FLEUR MaX-R8.1 calculations at the PBE level supplied the minimum direct gap, effective hole mass and effective electron mass of the 9 crystals of space group P-4m2 collected here. The atomic positions and cell shapes were taken from PBEsol relaxations done beforehand. The mean atomic mass is not a calculated result. It follows directly from the chemical formula.

```
crystal  minimum direct gap (eV)  mean atomic mass (u)  hole mass (mₑ)  electron mass (mₑ)
ScAlN2                     2.947                  25.0           1.886               0.636
ScInN2                     1.976                  46.9           1.130               0.274
TiSi3C4                    1.364                  22.5           0.667               0.376
Mg2TeS                     1.802                  52.1           0.596               0.255
MgHgS2                     1.179                  72.3           0.370               0.157
MgZnTe2                    1.627                  86.2           0.293               0.135
GaBP2                      0.713                  35.6           0.245               0.256
ZnCdSe2                    0.861                  83.9           0.191               0.079
GaInP2                     0.995                  61.6           0.171               0.087
```

As a rule, though not without exceptions, the effective hole mass is larger where the effective electron mass is larger. One pair that goes against it is GaBP2 and MgHgS2. Although GaBP2 has the larger effective electron mass, 0.256 mₑ compared with 0.157 mₑ, its effective hole mass of 0.245 mₑ is smaller than the 0.370 mₑ of MgHgS2. The largest effective hole mass in the table belongs to ScAlN2, at 1.886 mₑ, and the smallest effective hole mass to GaInP2, at 0.171 mₑ.